The density of states near the Fermi level, band gap and volume per atom of crystals of space group Fm-3m

The table lists the density of states near the Fermi level, band gap and volume per atom of 14 crystals of space group Fm-3m, calculated with r2SCAN in the unnamed code.

\begin{tabular}{lrrr}
\hline
crystal & DOS within 0.2 eV of the Fermi level (states/eV per atom) & band gap (eV) & volume per atom (Å³) \\
\hline
CaLaTa2O6 & 0.331 & 0.00 & 13.00 \\
Al7Ag & 0.276 & 0.00 & 16.12 \\
Ba2TiRuO6 & 0.215 & 0.00 & 12.77 \\
Rb2WCl6 & 1.253 & 0.00 & 27.58 \\
TiTa3 & 1.636 & 0.00 & 17.76 \\
Y2Sc6CN & 1.770 & 0.00 & 20.60 \\
K2OsBr6 & 0.566 & 0.00 & 30.81 \\
NbMo3 & 0.507 & 0.00 & 16.14 \\
TiMo3 & 0.782 & 0.00 & 15.56 \\
Pt7Sn & 1.065 & 0.00 & 15.80 \\
ZrRuPb2O6 & 0.283 & 0.00 & 13.27 \\
VMo3 & 0.512 & 0.00 & 14.99 \\
Zn2Ni6C & 0.178 & 0.00 & 10.48 \\
Mg2Sc6C & 1.001 & 0.00 & 21.91 \\
\hline
\end{tabular}

On the whole, the density of states near the Fermi level increases with the volume per atom, though the trend admits exceptions. Take K2OsBr6 and TiTa3. The volume per atom of K2OsBr6 is larger, 30.81 Å³ against 17.76 Å³, but its density of states near the Fermi level, 0.566 states/eV per atom, is lower than that of TiTa3, 1.636 states/eV per atom. Among the crystals listed, K2OsBr6 has the largest volume per atom, at 30.81 Å³, and Zn2Ni6C the smallest volume per atom, at 10.48 Å³.